### Computed Fermi velocities of crystals that contain palladium

The Fermi velocities of 9 crystals that contain palladium, calculated at the LDA level with FLEUR, are listed in the table. Prior to these calculations, all structures were relaxed with PBEsol. The mean atomic mass is not a calculated result but follows directly from the chemical formula.

```
crystal    structure  mean atomic mass (u)  mean Fermi velocity (×10⁵ m/s)
InPd3         I4/mmm                 108.5                           6.283
Fe2PdRu         Pmmm                  79.8                           2.655
AuPd2      CdI2 type                 136.6                           2.861
Au3Pd     Cu3Au type                 174.3                           8.830
MnFePd          P3m1                  72.4                           2.239
CoNiPd2         Pmm2                  82.6                           2.883
NiPd2Sn       P4/mmm                  97.6                           1.730
NiAuPdSn        P3m1                 120.2                           3.894
AgPd2Sn       P4/mmm                 109.9                           5.040
```

The highest Fermi velocity is found for Au3Pd (8.830 ×10⁵ m/s), the lowest for NiPd2Sn (1.730 ×10⁵ m/s). Crystals with a higher mean atomic mass tend to show a higher Fermi velocity as well. An exception is provided by AuPd2 and InPd3: AuPd2 has the higher mean atomic mass (136.6 u against 108.5 u), yet its Fermi velocity is lower (2.861 ×10⁵ m/s against 6.283 ×10⁵ m/s).